## Distance to the site's neighbours and change in volume per atom in point defects in crystals that contain iron

Calculations with EAM, performed in LAMMPS, provide the distance to the site's neighbours and change in volume per atom of 16 point defects in crystals that contain iron, which are shown in the table.

```
crystal       crystal structure                                            defect  mean distance to neighbours (Å)  change in volume (%)
Fe3Co4Ni5                    Pm                                            20% Au                           2.5819                 4.342
Fe3Ni4Pd3Pt2               P2/m                                          12.5% Cu                           2.6122                 0.200
Fe3Co2Ni7                  Pmmm                                          7.14% Au                           2.5614                 2.144
FeNiPt                     P3m1                                          11.1% Cu                           2.5690                -1.339
FePd3                Cu3Au type                                            25% Ni                           2.7072                -0.079
Fe7CoNi6                 P4/mmm                                          16.7% Cu                           2.5632                 0.792
FeCo                  CsCl type                         W-doped, cell of 32 atoms                           2.5117                 1.258
FeNi3                Cu3Au type                                          11.1% Ti                           2.5630                 0.918
Fe3CoNi8                   Pmmm                                          6.25% Au                           2.5610                 2.137
FeCoNi                     Imm2                        Pt-doped, cell of 27 atoms                           2.5345                 0.442
Fe9Co7                    Pm-3m                        Pt-doped, cell of 32 atoms                           2.4813                -0.108
Fe2Ni3Pt3                  P4mm                                          16.7% Au                           2.6135                 4.145
Fe2Co3Pt3                 P-4m2                                            25% Cu                           2.5796                -0.020
FeNi                     P4/mmm  25% Pt, +0.75% biaxial strain in the (001) plane                           2.5263                 0.759
FePd                       R-3m                                          12.5% Ag                           2.6812                 1.208
FeNiPt2                  P4/mmm                                            25% Co                           2.6232                -0.024
```

Knowing the distance to the site's neighbours of a crystal in this table does not allow a reliable guess at its change in volume per atom. A similar distance to the site's neighbours does not guarantee a similar change in volume per atom. For Fe3Co2Ni7 with 7.14% Au the two values are 2.5614 Å and 2.144 %, and for FeNiPt with 11.1% Cu they are 2.5690 Å and -1.339 %.